In this example, the unnamed code and HSE06 were used to calculate the density of states near the Fermi level and change in volume per atom for 13 point defects in crystals that contain molybdenum, and the results are collected in the table below.

| crystal | crystal structure | defect | DOS within 0.4 eV of the Fermi level (states/eV per atom) | change in volume (%) |
|---|---|---|---|---|
| GaMo2C | P6_3/mmc | Ge-doped, cell of 32 atoms | 0.429 | 0.088 |
| Mo2C | P-31m | Nb-doped, cell of 27 atoms | 0.477 | 0.654 |
| MoN | P6_3/mmc | As-doped, cell of 32 atoms | 0.279 | 1.789 |
| Al3Ru4Mo | I4/mmm | Cu-doped, cell of 32 atoms | 0.169 | 0.045 |
| MoP2 | Cmc2_1 | 12.5% Ag | 0.165 | 2.584 |
| MoP | WC type | Bi-doped, cell of 36 atoms | 0.292 | 3.546 |
| MoSi2 | I4/mmm | W-doped, cell of 27 atoms | 0.058 | 0.114 |
| Mo | bcc | 1.85% Sr | 0.475 | 0.982 |
| PtMo3 | Pm-3n | Pd-doped, cell of 32 atoms | 0.784 | −0.094 |
| V5Mo | P-3m1 | Hf-doped, cell of 36 atoms | 0.902 | 2.216 |
| TaMoN | P4/nmm | 25% As | 0.304 | 23.813 |
| Al5Mo | R-3c | Si-doped, cell of 48 atoms | 0.232 | −0.417 |
| Mo3Ge | Pm-3n | W-doped, cell of 32 atoms | 0.399 | 0.113 |

Within this table, knowing the change in volume per atom of a crystal does not help to predict its density of states near the Fermi level in any clear way.